## Films that contain sulfur, calculated electron affinity, ionisation energy and band gap

Below are electron affinity, ionisation energy and band gap of 11 films that contain sulfur, all computed with RPBE in SIESTA 5.4.2. The geometries come from an earlier relaxation with PBEsol.

```
crystal           crystal structure    film  electron affinity (eV)  ionisation energy (eV)  band gap (eV)
MgS(10-10)                   P6_3mc   3.5 Å                     2.0                     5.8            3.9
Sr4Se3S(10-10)                 R-3m   6.3 Å                     2.4                     3.8            1.4
MgZn3S4(11-20)                 P3m1   5.7 Å                     2.7                     6.1            3.4
PbSO3(010)                   P2_1/m   8.0 Å                     3.1                     5.7            2.6
Mg5TeS4(11-20)                 R-3m   7.5 Å                     3.2                     4.4            1.2
AgPS3(010)                     C2/m  10.1 Å                     3.5                     5.1            1.5
MgCd3Se3S(11-20)                R3m   8.5 Å                     3.8                     5.9            2.1
ZnHgSeS(11-20)                 P3m1  10.1 Å                     4.2                     5.6            1.4
ReMoTe2S2(110)                 Imm2  10.0 Å                     4.3                     4.5            0.2
Cd3Se2S(11-20)                P-3m1   7.9 Å                     4.4                     5.2            0.8
HfSnS4(100)                    P2_1  18.6 Å                     5.7                     6.3            0.6
```

Of all entries, MgS(10-10) has the largest band gap (3.9 eV) and ReMoTe2S2(110) the smallest (0.2 eV). The band gap is mostly smaller where the electron affinity is larger. Compare MgCd3Se3S(11-20) with Sr4Se3S(10-10). With 3.8 eV, MgCd3Se3S(11-20) has the larger electron affinity (against 2.4 eV), yet its band gap of 2.1 eV is larger than the 1.4 eV of Sr4Se3S(10-10). Mean band gap: 2.6 eV for the 4 crystals that contain magnesium, 1.2 eV for the rest.